### Density of states near the Fermi level and net spin moment per atom of crystals of the CsCl type

For 20 crystals of the CsCl type we calculated the density of states near the Fermi level and net spin moment per atom with PBE, using FLEUR, and the results are collected in the following table. We took the crystal structures as relaxed beforehand with PBEsol.

| crystal | DOS within 0.2 eV of the Fermi level (states/eV per atom) | net moment per atom (μB) |
|---|---|---|
| GdCd | 1.05 | 3.79 |
| MnZn | 0.49 | 1.38 |
| CoCu | 0.83 | 0.73 |
| CuRh | 1.32 | 0.46 |
| CoAg | 1.10 | 0.81 |
| MnCo | 0.87 | 2.00 |
| LaSm | 4.87 | 3.41 |
| FeNi | 1.53 | 1.72 |
| AlFe | 1.06 | 0.35 |
| GdGa | 0.56 | 3.55 |
| FeRh | 0.99 | 2.10 |
| ErZn | 7.97 | 1.19 |
| CoPt | 1.62 | 1.14 |
| CoPd | 1.55 | 1.12 |
| VFe | 1.30 | 0.38 |
| FePt | 1.30 | 1.69 |
| FeCo | 0.72 | 2.22 |
| TiCu | 0.83 | 0.42 |
| MnNi | 0.78 | 2.16 |
| MnAl | 1.00 | 0.93 |

We see no clear link between the density of states near the Fermi level and the net spin moment per atom among these crystals. Among the crystals that contain copper, 3 in all, the mean net spin moment per atom is 0.54 μB, while the remaining crystals average 1.76 μB. With densities of states near the Fermi level of 1.05 states/eV per atom and 1.06 states/eV per atom, GdCd and AlFe are nearly alike in this respect, yet the net spin moment per atom of GdCd is 3.79 μB and that of AlFe is 0.35 μB.